### Band gap and lattice parameter a computed for a set of crystals of space group Pm-3m that contain oxygen

We calculated the band gap and lattice parameter a of 7 crystals of space group Pm-3m that contain oxygen with WC. The runs were done in GPAW 26.7.0. The table below collects the results. The mean atomic mass follows from the composition. It is not an output of the calculations.

| crystal | band gap (eV) | a (Å) | mean atomic mass (u) |
|---|---|---|---|
| Mg3ZnO4 | 2.216 | 4.23 | 25 |
| Rb3BrO | 0.459 | 5.46 | 70 |
| Li3BrO | 4.284 | 3.97 | 23 |
| K3BrO | 0.995 | 5.17 | 43 |
| Ca3PbO | 0.000 | 4.81 | 69 |
| Sr3PbO | 0.000 | 5.12 | 97 |
| Ba3PbO | 0.000 | 5.44 | 127 |

For the 3 crystals that contain lead, the band gap averages 0.000 eV. For the others, it averages 1.988 eV. In most cases, the crystals with a larger band gap have a lower mean atomic mass. Rb3BrO and Ca3PbO form an exception. Rb3BrO leads in band gap, with 0.459 eV against 0.000 eV. Its mean atomic mass is higher nonetheless, with 70 u against 69 u.